For 9 crystals of four elements, the density of states near the Fermi level and net spin moment per atom were calculated with TPSS in VASP. The results follow. The geometries come from an earlier relaxation with r2SCAN. The mean atomic mass is not a computed result. It follows from the chemical formula.

```
crystal,structure,DOS within 0.2 eV of the Fermi level (states/eV per atom),mean atomic mass (u),net moment per atom (μB)
InCuSn2O6,Amm2,0.3,51,0.013
CoNi2Pt3Si3,I-4m2,0.7,94,0.071
LaMgTiO4,I4mm,0.1,39,0.143
HfVSiC,R3m,0.6,67,0.147
CoNi2Ir3Si3,P3m1,0.7,93,0.196
La2TiCoO6,Fm-3m,0.5,48,0.302
NaLaRu2O6,Imm2,0.4,46,0.396
Cr2TlBiO6,Pmm2,0.4,61,0.400
Ba2TaFeO6,P4/mmm,0.2,61,0.423
```

The net spin moment per atom ranges from 0.013 μB for InCuSn2O6 to 0.423 μB for Ba2TaFeO6. No clear relation between density of states near the Fermi level and net spin moment per atom is apparent in this table. For the 3 entries that contain silicon, the mean net spin moment per atom comes to 0.138 μB. For the rest it is 0.280 μB.

It should be kept in mind that such calculations do not establish whether these crystals can all be made. Some exist only on paper.